**Films that contain copper: calculated minimum direct gap and electron affinity**

Calculated values only: minimum direct gap and electron affinity of 9 films that contain copper, obtained with VASP 6.6.1 at the HSE06 level. The crystal structures were relaxed beforehand with PBEsol.

| crystal | crystal structure | film | minimum direct gap (eV) | electron affinity (eV) |
|---|---|---|---|---|
| La2YCu3O6(110) | C2/m | 10.8 Å | 3.670 | 1.304 |
| Sc2AlCu3O6(11-20) | – | 10 Å, Al at the surface | 3.620 | 2.376 |
| CuCl(110) | zinc blende | 5.6 Å | 3.205 | 3.519 |
| CuI(10-10) | wurtzite | 14.5 Å | 2.885 | 2.638 |
| GaCuTeS(11-20) | R3m | 4.0 Å | 2.659 | 3.352 |
| CuBS2(110) | I-42d | 7.0 Å | 2.624 | 3.623 |
| Cu2Ag3Cl5(110) | – | 10 Å, Cu at the surface | 2.181 | 4.705 |
| AlIn2Cu3O6(100) | – | 14 Å, O at the surface | 1.558 | 5.263 |
| Cu2SnS3(010) | Cc | 17.1 Å | 0.886 | 4.739 |

Crystals with a larger electron affinity mostly have a smaller minimum direct gap, though not in every case. Compare CuCl(110) with CuI(10-10). The electron affinity of CuCl(110) is 3.519 eV, that of CuI(10-10) 2.638 eV, and yet the minimum direct gap of CuCl(110) (3.205 eV) is larger than that of CuI(10-10) (2.885 eV).

Between La2YCu3O6(110) (1.304 eV) and AlIn2Cu3O6(100) (5.263 eV) lies the whole spread of electron affinity in this table. The electron affinity hardly separates Cu2Ag3Cl5(110) (4.705 eV) from Cu2SnS3(010) (4.739 eV), yet the minimum direct gap does: 2.181 eV against 0.886 eV.